For 6 crystals that contain aluminium, volume per atom and net spin moment per atom were computed using PBE in the unnamed code, and the results are collected below.

```
crystal     structure  volume per atom (Å³)  net moment per atom (μB)
Mn2AlBi        Pmn2_1                17.783                      1.43
TiAl2Pt       Heusler                15.206                      0.53
Al2Co6C        P4/mmm                10.729                      0.46
ZrTaAl4Co6       Pmm2                13.033                      0.25
Al2CoIr        P4/mmm                12.713                      0.07
Al2TlCuO4       P-6m2                11.804                      0.02
```

Between Al2Co6C (10.729 Å³) and Mn2AlBi (17.783 Å³) lies the whole spread of volume per atom in this table. In general, volume per atom and net spin moment per atom go up together here, with a few departures. Compare Al2CoIr with Al2Co6C. The volume per atom of Al2CoIr is 12.713 Å³, that of Al2Co6C 10.729 Å³, and yet the net spin moment per atom of Al2CoIr (0.07 μB) is smaller than that of Al2Co6C (0.46 μB). Splitting the table, the 3 crystals that contain cobalt give a mean volume per atom of 12.158 Å³, and the remaining ones 14.931 Å³. PBE usually gives volumes slightly larger than measured, and so densities slightly too low.